### Results for crystals of space group P2_1/c: formation energy and Debye temperature

The table below lists the formation energy and Debye temperature I have calculated so far for 12 crystals of space group P2_1/c, using SevenNet-l3i5 in SevenNet 0.13.0.

| crystal | formation energy (eV/atom) | elastic Debye temperature (K) |
|---|---|---|
| ScTaO4 | −3.17 | 541 |
| LaLuAl2O6 | −3.14 | 426 |
| LuScAl2O6 | −3.12 | 516 |
| YScAl2O6 | −3.09 | 576 |
| YNbO4 | −3.00 | 543 |
| TaNbO4 | −2.51 | 448 |
| Ba2As2O5 | −2.06 | 246 |
| Ba2Sb2O5 | −2.05 | 239 |
| RbCOF3 | −2.05 | 163 |
| HfSe2O6 | −1.72 | 249 |
| ZnP4 | −0.12 | 319 |
| CoAuSe4 | −0.11 | 184 |

As far as I can see, the Debye temperature tends to run against the formation energy: where the formation energy is higher, the Debye temperature is usually lower. The trend does not hold for YNbO4 and LaLuAl2O6. Although the formation energy of YNbO4 is higher (−3.00 eV/atom compared with −3.14 eV/atom), its Debye temperature of 543 K is higher than the 426 K of LaLuAl2O6.

Some of these crystals exist only on paper, and calculations of this kind cannot show whether each of them can be made.